# Results for point defects in crystals that contain oxygen, defect formation energy, maximum shift of a host atom and outward shift of the neighbours

Calculated defect formation energy, maximum shift of a host atom and outward shift of the neighbours are given for 11 point defects in crystals that contain oxygen. The calculations were done with SevenNet-l3i5 in SevenNet.

| crystal | crystal structure | defect | defect formation energy (eV) | max. shift of a host atom (Å) | mean outward shift of neighbours (Å) |
|---|---|---|---|---|---|
| ZrHfGe2O8 | I-4 | O vacancy (site 2 of 2), cell of 23 atoms | 3.8 | 0.315 | -0.312 |
| SrCeO3 | P3m1 | O vacancy (9-fold site), cell of 44 atoms | 3.2 | 0.806 | -0.160 |
| ZnAl2O4 | spinel | Al-on-Zn antisite, cell of 28 atoms | -0.5 | 0.126 | -0.123 |
| SiGeO4 | Cmmm | O vacancy (next to 2 Ge and 1 Si), cell of 23 atoms | 4.2 | 0.183 | -0.070 |
| Al3GaO6 | R3 | O vacancy (site 2 of 2), cell of 39 atoms | 7.0 | 0.527 | -0.031 |
| Al2Ga2SiO8 | C2/m | O vacancy (next to 2 Al and 1 Si), cell of 25 atoms | 6.9 | 0.175 | -0.031 |
| KPd2O3 | R-3m | K vacancy, cell of 23 atoms | 3.1 | 0.064 | 0.057 |
| K2TaNbO6 | P4/mmm | O vacancy (next to 2 Nb), cell of 29 atoms | 4.8 | 0.142 | 0.141 |
| Ti2SnPb3O9 | Cmm2 | O vacancy (next to 2 Ti), cell of 29 atoms | 4.7 | 0.303 | 0.244 |
| CeO2 | I4_1/amd | Ce vacancy, cell of 29 atoms | 16.3 | 0.437 | 0.324 |
| Ta2Cd2O7 | Fd-3m | Ta vacancy, cell of 43 atoms | 16.9 | 0.718 | 0.432 |

The defect formation energy ranges from -0.5 eV for the Al-on-Zn antisite in ZnAl2O4 to 16.9 eV for the Ta vacancy in Ta2Cd2O7. On the whole, the outward shift of the neighbours is larger in crystals whose defect formation energy is higher. The trend is not without exceptions. The O vacancy in SiGeO4 is an exception. Its defect formation energy is higher than that of the K vacancy in KPd2O3 (4.2 eV against 3.1 eV). Yet its outward shift of the neighbours, -0.070 Å, is smaller than that of the K vacancy in KPd2O3, 0.057 Å. A further exception is given by the O vacancy in Al3GaO6 and the O vacancy in Ti2SnPb3O9. The defect formation energy of the O vacancy in Al3GaO6 is higher, 7.0 eV compared with 4.7 eV. Its outward shift of the neighbours, however, is smaller: -0.031 Å for the O vacancy in Al3GaO6, 0.244 Å for the O vacancy in Ti2SnPb3O9.

The defects are neutral. Their energies are given for atoms exchanged with the pure elements.